**Table of elastic constant C33, elastic constant C44, mean nearest-neighbour distance and shear modulus for crystals of space group P-3m1**

For 15 crystals of space group P-3m1 I calculated the elastic constant C33, elastic constant C44, mean nearest-neighbour distance and shear modulus with PET-OMAD-S, running the calculations in UPET. The results are in the table that follows.

| crystal | C33 (GPa) | C44 (GPa) | mean nearest-neighbour distance (Å) | shear modulus (GPa) |
|---|---|---|---|---|
| TaNb2C3 | 416.6 | 179 | 2.2169 | 140.6 |
| KAu3Se2 | 12.6 | 11 | 2.6401 | 6.8 |
| WMo5N6 | 680.7 | 289 | 2.1552 | 202.1 |
| Cu3Pt2 | 327.2 | 4 | 2.4635 | 20.8 |
| Hf4Ta2CN5 | 475.8 | 127 | 2.2107 | 146.7 |
| Y3Mg2Al | 109.2 | 22 | 3.1677 | 25.2 |
| Ca2MgSe3 | 93.7 | 38 | 2.8387 | 33.5 |
| HfMo3N4 | 657.9 | 232 | 2.1756 | 181.7 |
| CaZn2As2 | 100.1 | 27 | 2.5982 | 35.4 |
| SrMg2Sb2 | 61.1 | 29 | 2.9555 | 25.4 |
| Mg2PbSe2S | 112.2 | 42 | 2.7484 | 34.8 |
| YSc2N3 | 388.6 | 148 | 2.2851 | 146.3 |
| HfTi2N3 | 419.0 | 193 | 2.1416 | 154.7 |
| ScInN2 | 356.7 | 103 | 2.2713 | 117.7 |
| Zr2RuN3 | 393.2 | 165 | 2.1976 | 151.8 |

The elastic constant C33 ranges from 12.6 GPa for KAu3Se2 to 680.7 GPa for WMo5N6. Crystals with a higher elastic constant C33 mostly have a higher shear modulus as well. The tendency does not hold for Cu3Pt2 and Ca2MgSe3. The elastic constant C33 of Cu3Pt2 is 327.2 GPa and that of Ca2MgSe3 is 93.7 GPa, but the shear modulus of Cu3Pt2, 20.8 GPa, is lower than the 33.5 GPa of Ca2MgSe3. Averaged over the 7 crystals that contain nitrogen, the elastic constant C33 is 481.7 GPa, compared with 154.1 GPa for the remaining crystals.